### Results for crystals of space group Cmmm that contain tin: density, shear modulus and bulk modulus

For 10 crystals of space group Cmmm that contain tin, the density, shear modulus and bulk modulus were calculated with MACE-MPA-0 using MACE, and the table gives the results. The mean atomic mass is not a calculated result but follows from the formula.

| crystal | density (g/cm³) | mean atomic mass (u) | shear modulus (GPa) | bulk modulus (GPa) |
|---|---|---|---|---|
| SnPb3S4 | 6.7 | 108.57 | 24.23 | 51.1 |
| GeSnS2O2 | 4.9 | 47.91 | 35.54 | 79.4 |
| Fe3CoNi2Sn6 | 8.3 | 88.01 | 56.31 | 110.0 |
| FeNi2Sn3 | 8.4 | 88.23 | 59.30 | 110.0 |
| ZrSnO4 | 5.8 | 45.66 | 84.89 | 183.3 |
| HfSnO4 | 7.9 | 60.20 | 92.77 | 186.8 |
| GeSn3O8 | 6.5 | 46.40 | 93.80 | 181.5 |
| TiSnO4 | 5.5 | 38.43 | 93.83 | 187.2 |
| Hf2GeSnO8 | 7.9 | 56.36 | 97.91 | 188.1 |
| TiSi2SnO8 | 5.0 | 29.23 | 139.84 | 232.8 |

At 139.84 GPa, the shear modulus of TiSi2SnO8 is the highest in the set, and at 24.23 GPa, that of SnPb3S4 is the lowest. The bulk modulus and the shear modulus mostly rise together across the table. The tendency fails for ZrSnO4 and GeSn3O8. Although ZrSnO4 has the higher bulk modulus, 183.3 GPa against 181.5 GPa, its shear modulus of 84.89 GPa is lower than the 93.80 GPa of GeSn3O8. Down the group, the shear modulus goes up and down: TiSnO4 93.83 GPa, ZrSnO4 84.89 GPa, HfSnO4 92.77 GPa.